**Results for films with (001) faces: surface energy and mean nearest-neighbour distance**

This entry records surface energy and mean nearest-neighbour distance of 6 films with (001) faces. The values were calculated with PET-OMAD-S+D3(BJ), using UPET.

```
crystal,crystal structure,film,surface energy (J/m²),mean nearest-neighbour distance (Å)
LaNbO4(001),I4_1/a,5.7 Å,0.7,1.943
LiF(001),rock salt,16.0 Å,0.7,1.971
Sc2GaN3(001),I4/mmm,19.7 Å,1.7,2.114
CoSi(001),P2_13,4.4 Å,3.1,2.265
Ir2SbAsS2(001),P2_1,17.7 Å,1.9,2.360
W2MoSi6(001),C222,13.2 Å,2.8,2.483
```

In mean nearest-neighbour distance, the table spanned 1.943 Å (LaNbO4(001)) to 2.483 Å (W2MoSi6(001)). A tendency showed between mean nearest-neighbour distance and surface energy: the two mostly rose together. Ir2SbAsS2(001) and CoSi(001) did not fit the tendency. Ir2SbAsS2(001) had the larger mean nearest-neighbour distance, 2.360 Å against 2.265 Å, and still the lower surface energy, 1.9 J/m² against 3.1 J/m².